This memo covers 10 point defects in crystals that contain yttrium. Their change in volume per atom, distance to the site's neighbours and maximum gap near the Fermi level come from PBEsol calculations run in the unnamed plane-wave code and are given in the table that follows.

| crystal | crystal structure | defect | change in volume (%) | mean distance to neighbours (Å) | max. gap near the Fermi level (eV) |
|---|---|---|---|---|---|
| YSc4InN6 | Cm | Ti-doped, cell of 24 atoms | -1.62 | 2.178 | 0.489 |
| YAlGaInO6 | R3 | Zn-doped, cell of 40 atoms | -0.92 | 2.153 | 2.910 |
| BaYAgTe3 | Cmcm | Sb-doped, cell of 36 atoms | -0.41 | 2.953 | 0.431 |
| YSc2InN4 | I-4m2 | Zn-doped, −0.75% biaxial strain in the (001) plane, cell of 40 atoms | -0.22 | 2.336 | 0.681 |
| Y2CN2O2 | P6_3/mmc | B-doped, cell of 42 atoms | 0.28 | 1.336 | 3.661 |
| YAl3In2N6 | P3m1 | C-doped, cell of 48 atoms | 0.52 | 2.231 | 0.902 |
| LaYCuAuO4 | P-6m2 | Ag-doped, cell of 48 atoms | 0.59 | 1.988 | 2.337 |
| YGaO3 | Pnma | Ge-doped, cell of 40 atoms | 1.26 | 2.012 | 3.380 |
| YScAlInO6 | R3 | Zn-doped, cell of 40 atoms | 1.55 | 2.056 | 3.097 |
| Y2CdS4 | spinel | Bi-doped, cell of 28 atoms | 1.96 | 2.670 | 1.300 |

The distance to the site's neighbours spans a range from 1.336 Å for B-doped Y2CN2O2 up to 2.953 Å for Sb-doped BaYAgTe3. The table shows an inverse tendency between maximum gap near the Fermi level and distance to the site's neighbours. A larger maximum gap near the Fermi level mostly comes with a smaller distance to the site's neighbours. A counterexample: Bi-doped Y2CdS4 (maximum gap near the Fermi level 1.300 eV, distance to the site's neighbours 2.670 Å) and Ti-doped YSc4InN6 (maximum gap near the Fermi level 0.489 eV, distance to the site's neighbours 2.178 Å). The maximum gap near the Fermi level of Bi-doped Y2CdS4 is larger, yet its distance to the site's neighbours is larger. Zn-doped YScAlInO6 and Ag-doped LaYCuAuO4 are a further exception. The maximum gap near the Fermi level is larger for Zn-doped YScAlInO6 (3.097 eV) than for Ag-doped LaYCuAuO4 (2.337 eV), but the distance to the site's neighbours does not follow, since 2.056 Å for Zn-doped YScAlInO6 is larger than 1.988 Å for Ag-doped LaYCuAuO4. The 5 crystals that contain oxygen have a mean distance to the site's neighbours of 1.909 Å. The others average 2.474 Å.